**Lattice parameter c, shear modulus and elastic constant C12 for a set of crystals of space group R32 that contain oxygen**

For this exercise we took 8 crystals of space group R32 that contain oxygen and calculated their lattice parameter c, shear modulus and elastic constant C12 with r2SCAN, using the unnamed plane-wave code. The results are in the table.

| crystal | c (Å) | shear modulus (GPa) | C12 (GPa) |
|---|---|---|---|
| AlInO3 | 13.60 | 97 | 178.7 |
| CdSnO3 | 14.40 | 54 | 155.6 |
| GaInO3 | 13.91 | 81 | 175.6 |
| ScInO3 | 14.49 | 75 | 157.7 |
| AlGaO3 | 13.21 | 129 | 179.4 |
| ScAlO3 | 13.57 | 112 | 165.7 |
| YAlO3 | 13.77 | 81 | 160.0 |
| YTlO3 | 15.33 | 43 | 132.7 |

As a rule, a larger lattice parameter c went along with a lower shear modulus in this table. The rule was a tendency, and it had exceptions. The trend breaks for ScInO3 and CdSnO3. Although the lattice parameter c of ScInO3 is larger (14.49 Å, compared with 14.40 Å for CdSnO3), the shear modulus of ScInO3 is higher (75 GPa, compared with 54 GPa).

Of all the crystals, AlGaO3 had the highest shear modulus (129 GPa), while YTlO3 had the lowest (43 GPa). The 4 crystals that contain aluminium had a mean shear modulus of 105 GPa. For the other crystals the mean was 63 GPa.